Gallium-doped crystals: change in volume per atom, density of states near the Fermi level, distance to the site's neighbours and substitution energy

For 15 gallium-doped crystals we calculated the change in volume per atom, density of states near the Fermi level, distance to the site's neighbours and substitution energy with PBE in the unnamed plane-wave code, and the table collects those values.

```
crystal	crystal structure	defect	change in volume (%)	DOS within 0.4 eV of the Fermi level (states/eV per atom)	mean distance to neighbours (Å)	substitution energy (eV)
GeFe2O4	spinel	Ga-doped, cell of 28 atoms	0.15	0.47	1.8805	-1.1
PdPtSiGe	P2_1/m	Ga-doped, cell of 32 atoms	-0.33	0.27	2.7075	-0.5
CaSiGe	R3m	Ga-doped, cell of 36 atoms	0.74	0.17	2.5718	-0.1
TiTaAlC	P-3m1	Ga-doped, cell of 32 atoms	-0.12	0.33	2.9738	-0.1
Zn2Al5	C2/m	Ga-doped, +1.5% biaxial strain in the (001) plane, cell of 35 atoms	0.17	0.37	2.8825	0.0
Zn2CdSb2P4	P-42m	Ga-doped, cell of 36 atoms	-0.28	0.24	2.5415	0.0
TiTaAl4	Amm2	Ga-doped, cell of 36 atoms	-0.06	0.44	2.8551	0.1
Ti7PtSi8	Pm	Ga-doped, cell of 32 atoms	0.63	0.58	2.6497	0.3
CrNiAs	P-62m	Ga-doped, cell of 27 atoms	-0.11	0.64	2.4639	0.4
Y2AlSi2	Immm	Ga-doped, cell of 35 atoms	0.47	0.47	2.5726	0.5
W3MoSi8	Cmmm	Ga-doped, cell of 36 atoms	0.49	0.16	2.6591	0.6
Co3NiSi8	Pmmm	Ga-doped, cell of 24 atoms	1.19	0.31	2.4116	0.6
TiMoSi	Ima2	Ga-doped, cell of 24 atoms	0.74	0.78	2.5952	1.1
TiCoSi	P-62m	Ga-doped, cell of 27 atoms	0.81	0.73	2.5427	1.2
V2Si3C5	P3m1	Ga-doped, cell of 40 atoms	0.91	0.39	2.0195	1.6
```

For substitution energy, the two ends are Ga-doped V2Si3C5 at 1.6 eV and Ga-doped GeFe2O4 at -1.1 eV. So substitution energy and change in volume per atom tend to rise together, and a higher substitution energy generally means a larger change in volume per atom. If you compare Ga-doped CrNiAs with Ga-doped CaSiGe, it goes against the trend. Ga-doped CrNiAs has the higher substitution energy (0.4 eV against -0.1 eV), and still its change in volume per atom (-0.11 %) is smaller than that of Ga-doped CaSiGe (0.74 %). For the substitution energy, the 3 crystals that contain germanium give a mean of -0.6 eV, and all the others a mean of 0.5 eV. These are neutral defects. Their energies are given for exchanging atoms with the pure elements.